## Computed minimum direct gaps of crystals of space group P-4m2 that contain oxygen

The following table gives calculated minimum direct gaps for 7 crystals of space group P-4m2 that contain oxygen. The calculations used PBEsol as implemented in FLEUR. The geometries used here come from an earlier relaxation with LDA. Unlike the other columns, the mean atomic mass derives from the formula rather than from the calculations.

| crystal | mean atomic mass (u) | minimum direct gap (eV) |
|---|---|---|
| LuTaO4 | 69.99 | 2.651 |
| LaTaO4 | 63.98 | 2.433 |
| ZrHfO4 | 55.62 | 4.344 |
| LuNbO4 | 55.31 | 1.910 |
| LaNbO4 | 49.30 | 1.926 |
| ScTaO4 | 48.32 | 3.005 |
| TaAlO4 | 45.32 | 3.111 |

Among the crystals listed, ZrHfO4 has the largest minimum direct gap, at 4.344 eV, and LuNbO4 the smallest minimum direct gap, at 1.910 eV. The table shows no clear relation between the minimum direct gap and the mean atomic mass.